The work function and surface energy in this table belong to 11 films with (001) faces that contain palladium and result from calculations with r2SCAN in the unnamed plane-wave code.

```
crystal,crystal structure,film,work function (eV),surface energy (J/m²)
Au2Pd(001),I4/mmm,6.0 Å,5.2,1.134
Pd(001),fcc,11.7 Å,5.1,1.771
Pd2Pt(001),I4/mmm,5.9 Å,5.1,1.780
PdSe2(001),Pa-3,9.5 Å,5.0,0.267
AlPd8(001),I4/mmm,7.7 Å,4.9,1.748
PdTe2(001),Pa-3,16.7 Å,4.7,0.254
NiPdSi2(001),P2_1/m,5.9 Å,4.6,1.793
NiPdSiGe(001),P2_1,11.1 Å,4.6,0.994
V4Pd5(001),I4/mmm,3.7 Å,4.4,1.944
NiPdGe(001),P4/nmm,12.4 Å,4.4,1.180
ThPd(001),Pnma,5.8 Å,2.9,1.428
```

The work function is largest for Au2Pd(001), at 5.2 eV, and smallest for ThPd(001), at 2.9 eV. The surface energy and the work function show no clear relation in this table.